## Films with (100) faces: minimum direct gap and surface energy

The table below lists the minimum direct gap and surface energy of 11 films with (100) faces, all calculated with PBEsol in Quantum ESPRESSO 7.5.

```
crystal           crystal structure    film  minimum direct gap (eV)  surface energy (J/m²)
LiCuBr2(100)                 Pmn2_1   8.0 Å                    2.077                  0.146
MgZnHg3Te5(100)                Imm2   6.8 Å                    0.975                  0.253
Rb2S3(100)                   Cmc2_1   3.7 Å                    1.810                  0.267
Zn2GeSn2O8(100)                C2/m   5.2 Å                    2.296                  0.288
Cd5Se2S3(100)                 I-4m2   4.2 Å                    1.859                  0.327
Nb2SeCO2(100)                  P2_1  16.3 Å                    0.741                  0.435
AlIn2Sb3(100)                 I-4m2   9.1 Å                    0.790                  0.492
Al2Ga2P3Cl3(100)                 C2  10.2 Å                    1.490                  0.492
SnO2(100)                      I4/m  10.7 Å                    1.256                  0.850
CaLi2SiO4(100)                I-42m  12.6 Å                    3.937                  1.074
Zr4HfO10(100)                  I4/m   8.0 Å                    0.834                  2.482
```

In this table, the minimum direct gap and the surface energy show no clear relation to each other. Of all the entries, LiCuBr2(100) shows the lowest surface energy and Zr4HfO10(100) the highest, with values of 0.146 J/m² and 2.482 J/m² respectively.